Below are the electron affinity, band gap and ionisation energy for 12 films with (110) faces. All values were calculated with HSE06 using VASP. The crystal structures were relaxed beforehand with PBE, a different method from the one used for these values.

| crystal | crystal structure | film | electron affinity (eV) | band gap (eV) | ionisation energy (eV) |
|---|---|---|---|---|---|
| SiO2(110) | rutile | 12.0 Å | 3.662 | 5.632 | 9.29 |
| BiVO4(110) | I4_1/amd | 5.2 Å | 4.165 | 4.654 | 8.82 |
| NaBr(110) | rock salt | 8.5 Å | 2.130 | 4.818 | 6.95 |
| GaN(110) | zinc blende | 8.0 Å | 3.924 | 2.584 | 6.51 |
| AlP(110) | zinc blende | 5.8 Å | 4.979 | 1.094 | 6.07 |
| CuInS2(110) | I-42d | 3.9 Å | 3.732 | 2.298 | 6.03 |
| InN(110) | zinc blende | 10.7 Å | 4.818 | 1.009 | 5.83 |
| SiC(110) | zinc blende | 13.9 Å, H-capped | 3.096 | 2.603 | 5.70 |
| MgZnO2(110) | P4/mmm | 4.3 Å | 2.929 | 2.713 | 5.64 |
| InAs(110) | zinc blende | 6.5 Å | 4.184 | 1.109 | 5.29 |
| InSb(110) | zinc blende | 14.1 Å | 3.933 | 0.966 | 4.90 |
| Ba2Te3(110) | I4_1md | 4.7 Å | 2.800 | 1.967 | 4.77 |

In most cases, a crystal with a higher ionisation energy also has a larger band gap. The tendency does not hold for AlP(110) and MgZnO2(110): AlP(110) has the higher ionisation energy, 6.07 eV against 5.64 eV, but a smaller band gap, 1.094 eV against 2.713 eV. Another case to look at is InN(110) compared with Ba2Te3(110). Although InN(110) has the higher ionisation energy of the two, at 5.83 eV against 4.77 eV, its band gap is smaller: 1.009 eV for InN(110), 1.967 eV for Ba2Te3(110). At the top of the range of ionisation energy is SiO2(110) with 9.29 eV. At the bottom is Ba2Te3(110) with 4.77 eV. Grouping the crystals helps here: the 3 that contain oxygen have a mean ionisation energy of 7.92 eV, the rest a mean of 5.78 eV.